The table gives density and mean nearest-neighbour distance of 12 crystals that contain caesium. These are calculated values, obtained with PET-OMat-S in UPET 0.3.1. Unlike the other columns, mean atomic mass is not a calculated value. It is set by the formula.

| crystal | mean atomic mass (u) | density (g/cm³) | mean nearest-neighbour distance (Å) |
|---|---|---|---|
| CsGaRe2O6 (P4/mmm) | 67.10 | 8.096 | 2.0037 |
| CsBiO3 (cubic perovskite) | 77.98 | 7.492 | 2.3936 |
| CsRbAu2 (P4/mmm) | 153.08 | 6.471 | 3.6767 |
| CsGa7 (R-3m) | 77.62 | 5.372 | 2.7629 |
| Cs4CdNi3F12 (R-3m) | 52.41 | 4.984 | 2.2685 |
| Cs2BaHfS4 (P-3m1) | 88.73 | 4.728 | 2.9859 |
| Cs2GaAgBr6 (Fm-3m) | 92.28 | 4.624 | 2.8947 |
| CsGeI2Br (Pmmm) | 107.85 | 4.392 | 3.1570 |
| CsRb3CuIrC4 (P3m1) | 69.31 | 4.231 | 2.1954 |
| CsKPdBr4 (Pmmm) | 85.43 | 3.495 | 2.8040 |
| Cs2NaInCl6 (Fm-3m) | 61.63 | 3.291 | 2.8317 |
| Cs3GaP2 (C2/c) | 88.40 | 3.111 | 2.8883 |

There is no clear trend between the mean nearest-neighbour distance and the density here. The density ranges from 3.111 g/cm³ for Cs3GaP2 to 8.096 g/cm³ for CsGaRe2O6. Not every crystal here is known to be possible to make. Some exist only on paper. Calculations of this kind do not settle that.